**Calculated effective hole mass, minimum direct gap and volume per atom for crystals of space group Pn-3m**

For this exercise we calculated the effective hole mass, minimum direct gap and volume per atom of 7 crystals of space group Pn-3m with r2SCAN, using GPAW, and collected the results in the table. The column with the mean atomic mass comes straight from the formula, not from the calculations.

```
crystal  hole mass (mₑ)  minimum direct gap (eV)  mean atomic mass (u)  volume per atom (Å³)
Ag2Se              0.79                    1.706                  98.2                 30.10
Au2Se              0.70                    2.011                 157.6                 28.57
Li2Se              3.07                    3.182                  31.0                 27.92
Ag2S               0.63                    1.899                  82.6                 26.16
Au2S               0.51                    2.392                 142.0                 24.89
Cu2S               0.56                    1.669                  53.1                 19.72
Cu2O               0.43                    0.770                  47.7                 12.92
```

In most cases, the crystal with the larger volume per atom also has the larger effective hole mass. Ag2Se and Li2Se go against this. The volume per atom is larger for Ag2Se (30.10 Å³) than for Li2Se (27.92 Å³), whereas the effective hole mass of Ag2Se, 0.79 mₑ, is smaller than that of Li2Se, 3.07 mₑ.